GPAW was used with PBE to calculate mean nearest-neighbour distance, density and formation energy. The calculations cover 14 crystals of three elements. The table below gives the results.

```
crystal           mean nearest-neighbour distance (Å)  density (g/cm³)  formation energy (eV/atom)
ZnSO4 (F-43m)                                   1.556             2.19                      −1.315
YNbO4 (P2/c)                                    1.971             5.50                      −3.197
ZnSnO3 (R-3)                                    2.055             6.52                      −1.499
ZrTa3C4 (Pm-3m)                                 2.263            12.21                      −0.738
PdPtBr8 (Imm2)                                  2.490             5.45                      −0.239
TiSiGe (P2/c)                                   2.569             5.42                      −0.473
In3AsP2 (Cm)                                    2.590             4.88                      −0.250
LuAl6Cu6 (Immm)                                 2.595             6.29                      −0.342
Ga5Sb4As (Imm2)                                 2.616             5.27                      −0.194
CuAu2Ge3 (P-3m1)                                2.624             9.94                       0.027
GaInSe3 (R32)                                   2.652             5.73                      −0.430
Ag2AuSn (Pmm2)                                  2.976            11.33                      −0.062
CaMg4Zr (P-6m2)                                 3.016             2.54                       0.068
KNa2Te3 (P-62m)                                 3.205             3.57                      −0.729
```

Sorting by formation energy gives a rough picture of the mean nearest-neighbour distance. Crystals with a higher formation energy mostly also have a larger mean nearest-neighbour distance. The tendency does not hold for every pair. For PdPtBr8, the formation energy is higher than for KNa2Te3 (−0.239 eV/atom and −0.729 eV/atom), but the mean nearest-neighbour distance is smaller (2.490 Å and 3.205 Å).

Of all crystals in the table, KNa2Te3 has the largest mean nearest-neighbour distance, with 3.205 Å. ZnSO4 has the smallest, with 1.556 Å. ZrTa3C4 and KNa2Te3 stand close together in formation energy, at −0.738 eV/atom and −0.729 eV/atom. In mean nearest-neighbour distance they are clearly apart, at 2.263 Å and 3.205 Å.